The table lists the density of states near the Fermi level and maximum atomic spin moment of 6 iron-doped crystals. All values were calculated with LDA in SIESTA. The structures come from an earlier relaxation with PBEsol.

| crystal | crystal structure | defect | DOS within 0.4 eV of the Fermi level (states/eV per atom) | max. spin moment of an atom (μB) |
|---|---|---|---|---|
| Al4Co2NiIr | P4/mmm | Fe-doped, cell of 32 atoms | 0.5 | 0.002 |
| IrO2 | P4_2/mnm | Fe-doped, cell of 24 atoms | 0.5 | 0.890 |
| CoNiO2 | R-3m | Fe-doped, cell of 28 atoms | 0.8 | 1.257 |
| Cu3Sn | P6_3/mmc | Fe-doped, cell of 24 atoms | 0.4 | 2.288 |
| CuAu3 | P4/mmm | Fe-doped, cell of 32 atoms | 0.4 | 3.021 |
| Mg2VO4 | spinel | Fe-doped, cell of 28 atoms | 0.3 | 3.911 |

Crystals with a larger maximum atomic spin moment tend to have a lower density of states near the Fermi level. Fe-doped CoNiO2 and Fe-doped Al4Co2NiIr go against this. Although Fe-doped CoNiO2 has the larger maximum atomic spin moment of the two (1.257 μB and 0.002 μB), its density of states near the Fermi level of 0.8 states/eV per atom is higher than the 0.5 states/eV per atom of Fe-doped Al4Co2NiIr. The maximum atomic spin moment is largest for Fe-doped Mg2VO4, at 3.911 μB, and smallest for Fe-doped Al4Co2NiIr, at 0.002 μB.